# Young's modulus and elastic constant C13 across crystals that contain tin, as calculated

The table below lists the Young's modulus and elastic constant C13 of 17 crystals that contain tin, all calculated with PBE in the unnamed plane-wave code.

```
crystal	Young's modulus (GPa)	C13 (GPa)
HfAl2SnO6 (P4/mmm)	290.3	116.60
Sr2TiSnO6 (P4/mmm)	239.1	87.96
TiSnPb2O6 (P4/mmm)	213.0	104.45
LiSn2BiO6 (P4/mmm)	175.0	93.06
Si9Sn (I-4m2)	135.0	52.23
SnO2 (I4_1/amd)	131.6	104.22
Si2Ge3Sn (I-4m2)	108.4	40.13
Ni6Sn2C (P-62m)	95.3	134.39
AuRhSn2 (P-3m1)	89.7	69.14
Si2Ge2SnC (P3m1)	70.1	55.65
SnPb6Se7 (I4/mmm)	69.0	12.23
Sr2SnSbP2 (P4mm)	57.4	13.09
InRuSn4 (I4/mcm)	55.9	46.07
CdSnPb4Te6 (P-3m1)	41.6	30.36
Sn3P4 (P6_3/m)	36.7	24.80
InAuSn2 (P-3m1)	31.4	33.17
Li6WSnS8 (P-42m)	11.3	1.56
```

- No other crystal in the table reaches the Young's modulus of HfAl2SnO6, 290.3 GPa, and none falls below that of Li6WSnS8, 11.3 GPa.
- As a rule, though not without exceptions, the elastic constant C13 is higher where the Young's modulus is higher.
- Sr2TiSnO6 and Ni6Sn2C do not fit the pattern. The Young's modulus of Sr2TiSnO6, 239.1 GPa, is higher than that of Ni6Sn2C, 95.3 GPa, but its elastic constant C13 is lower: 87.96 GPa versus 134.39 GPa.
- The same holds for SnPb6Se7 compared with InAuSn2. Although SnPb6Se7 has a higher Young's modulus (69.0 GPa versus 31.4 GPa), its elastic constant C13 of 12.23 GPa is lower than the value of 33.17 GPa for InAuSn2.